Listed here are 12 crystals of four elements with their band gap on the k-point mesh and formation energy. These are calculated values, obtained with PBE+U in VASP, not measurements. A gap below 0.1 eV counts as zero. The mean atomic mass needs no calculation of this kind, since it is fixed by the formula of each crystal.

```
crystal              gap on the k-point mesh (eV)  mean atomic mass (u)  formation energy (eV/atom)
LaGdCu2Ge4 (Immm)                            0.00                  89.2                      −0.547
Cs4VCuF8 (I4/mcm)                            0.00                  57.0                      −2.772
Ni3Ag5Sb2O10 (P-1)                           0.00                  55.9                      −1.029
Sr2GdMoO6 (P2_1/c)                           1.31                  52.4                      −3.067
MnNiHg2F10 (P2_1/c)                          1.57                  50.3                      −2.111
CsYV2O7 (Pmc2_1)                             2.05                  39.6                      −2.754
Sr2CrSO6 (I4/m)                              1.46                  35.5                      −2.276
YMn3Fe4O12 (Immm)                            1.29                  33.5                      −2.079
KNbMn3O9 (Pmn2_1)                            0.00                  31.5                      −2.107
Li2NiAs2O7 (Imma)                            2.79                  27.9                      −1.827
CaFe2Si2O8 (P-3c1)                           3.10                  25.8                      −2.710
Li2EuSi6O14 (C2)                             2.22                  24.3                      −3.120
```

Of the crystals listed, 9 contain oxygen. Their mean band gap on the k-point mesh is 1.58 eV, while that of the others is 0.52 eV. As a rule, crystals with a higher mean atomic mass have a smaller band gap on the k-point mesh, though the tendency is not strict. MnNiHg2F10 and KNbMn3O9 show an exception. The mean atomic mass is higher for MnNiHg2F10 (50.3 u, against 31.5 u for KNbMn3O9), yet the band gap on the k-point mesh of MnNiHg2F10 is larger: 1.57 eV against 0.00 eV.